We calculate the transverse speed of sound, elastic constant C12 and Young's modulus of 11 crystals that contain manganese. We use PET-OMat-S and run the calculations in UPET. The table below shows the results. Mean atomic mass is a property of the formula. It is not an output of the calculations.

| crystal | structure | mean atomic mass (u) | transverse speed of sound (km/s) | C12 (GPa) | Young's modulus (GPa) |
|---|---|---|---|---|---|
| BaMnPb2 | I4/mmm | 152 | 1.175 | 19.22 | 27 |
| Mn2TeSe | P3m1 | 79 | 1.593 | 28.01 | 31 |
| MnNiPt | P3m1 | 103 | 2.084 | 77.45 | 144 |
| Mn3SeS2 | I-4m2 | 51 | 2.272 | 27.15 | 50 |
| LaMn4Zn8 | I4/mmm | 68 | 2.383 | -29.88 | 82 |
| Mn6FePtN2 | P4/mmm | 61 | 2.522 | 69.39 | 141 |
| Mn3FeNi4 | P4/mmm | 57 | 2.655 | 68.97 | 148 |
| Mn2Fe2Co | I4mm | 56 | 3.232 | 122.01 | 219 |
| TiMnAlPt | F-43m | 81 | 3.254 | 125.04 | 264 |
| ZrMn6Al3As3 | P-6m2 | 56 | 3.807 | 94.69 | 231 |
| Sr2MnCrO6 | P4/mmm | 38 | 3.919 | 98.02 | 209 |

Crystals with a higher Young's modulus mostly have a higher elastic constant C12 as well. An exception is LaMn4Zn8 against Mn2TeSe. Its Young's modulus is higher (82 GPa against 31 GPa), yet its elastic constant C12 is lower (-29.88 GPa against 28.01 GPa).